**Results: lattice parameter a, elastic constant C11 and shear modulus for crystals of the CdI2 type**

I used the unnamed code with rVV10 to calculate the lattice parameter a, elastic constant C11 and shear modulus of the 9 crystals of the CdI2 type in this table.

```
crystal  a (Å)  C11 (GPa)  shear modulus (GPa)
PtSe2    3.828        160                 31.4
SnSe2    3.935         91                 16.5
MnCl2    3.705         66                 12.3
NiO2     2.843        343                 46.5
CoCl2    3.563         71                 12.7
ZrTe2    4.015         70                 19.6
VCl2     3.663         83                 15.8
GeCl2    3.936         50                 10.7
SiO2     2.714        472                 55.1
```

ZrTe2 has the largest lattice parameter a in the table, 4.015 Å, and SiO2 has the smallest lattice parameter a, 2.714 Å. Sorting by lattice parameter a roughly reverses the order by elastic constant C11, since larger lattice parameters a tend to come with lower elastic constants C11. An exception is PtSe2: its lattice parameter a is larger than that of CoCl2 (3.828 Å against 3.563 Å), yet its elastic constant C11 is higher (160 GPa against 71 GPa).